### Computed values of mean nearest-neighbour distance, formation energy and density for crystals of space group R-3m

The table lists the mean nearest-neighbour distance, formation energy and density of 8 crystals of space group R-3m, as calculated with MACE-MPA-0 in MACE 0.3.16. No calculation is required for the mean atomic mass, which is determined by the formula.

```
crystal      mean nearest-neighbour distance (Å)  mean atomic mass (u)  formation energy (eV/atom)  density (g/cm³)
ZnBe                                      2.3697                 37.20                      0.0951              5.7
HfSn3S8                                   2.5810                 65.92                     −0.6667              4.6
CoRu3                                     2.6232                 90.54                      0.1762             11.3
Cd2Pb3Te4Se                               3.1121                143.58                     −0.4117              7.6
LaZrN2                                    2.3868                 64.54                     −1.5940              7.3
AuPO2                                     2.0851                 64.99                     −0.4451              8.0
SiB4                                      1.8400                 14.27                      0.1784              2.6
NaAu4Bi2                                  2.9542                175.55                     −0.0716             12.6
```

Among the crystals listed, NaAu4Bi2 has the highest density, at 12.6 g/cm³, and SiB4 the lowest, at 2.6 g/cm³. Where the mean atomic mass is higher, the density is, as a rule, higher too.

This tendency is not followed by HfSn3S8 and LaZrN2. Although HfSn3S8 has the higher mean atomic mass (65.92 u against 64.54 u), its density is lower (4.6 g/cm³ against 7.3 g/cm³). HfSn3S8 is the less dense of the two, although its atoms are heavier. This is explained by the room they take up: the volume per atom is 24.0 Å³ for HfSn3S8 against 14.7 Å³ for LaZrN2. Since density is the mean atomic mass divided by the volume per atom, the larger volume outweighs the heavier atoms.